Comparison of band gaps across crystals with the cubic perovskite structure

Calculations with G0W0@PBEsol in VASP gave the band gaps of the 12 crystals with the cubic perovskite structure shown below. All structures had been relaxed with r2SCAN before these calculations. Mean atomic mass is determined by the formula and was not calculated.

```
crystal  band gap (eV)  mean atomic mass (u)
CaTiO3            3.49                 27.19
RbCdF3            6.07                 50.97
CaZrO3            5.04                 35.86
RbCaF3           10.15                 36.51
LaAlO3            4.84                 42.78
BaTiO3            3.15                 46.64
RbZnF3            7.41                 41.57
ScAlO3            3.14                 23.99
SrTiO3            3.34                 36.70
BaZrO3            4.73                 55.31
RbMgF3           11.29                 33.35
CaSnO3            3.57                 41.36
```

No clear relation between band gap and mean atomic mass is apparent in this table. The largest band gap in the table belongs to RbMgF3 (11.29 eV), the smallest to ScAlO3 (3.14 eV).